We calculated reflectance at 589 nm, volume per atom, refractive index at 193 nm and extinction coefficient at 193 nm for 7 crystals of space group P4/mmm that contain nitrogen with PBEsol, using GPAW. The table gives the results.

| crystal | reflectance at 589 nm (%) | volume per atom (Å³) | refractive index at 193 nm | extinction coefficient at 193 nm |
|---|---|---|---|---|
| Mg3BN3 | 16 | 10.656 | 2.41 | 1.0 |
| LuY2AlN | 58 | 20.444 | 1.26 | 1.6 |
| Lu2YAlN | 57 | 19.837 | 1.23 | 1.6 |
| CaMg2PN | 33 | 16.395 | 1.41 | 1.8 |
| CaMg2AsN | 36 | 16.955 | 1.43 | 1.8 |
| CaMg2SbN | 37 | 18.333 | 1.28 | 2.1 |
| CaMg2BiN | 42 | 18.963 | 1.28 | 2.2 |

The volume per atom is largest for LuY2AlN, at 20.444 Å³, and smallest for Mg3BN3, at 10.656 Å³. Sorting by reflectance at 589 nm or by volume per atom gives the same order, with no exception. Down the group, the volume per atom grows steadily: CaMg2PN 16.395 Å³, CaMg2AsN 16.955 Å³, CaMg2SbN 18.333 Å³, CaMg2BiN 18.963 Å³.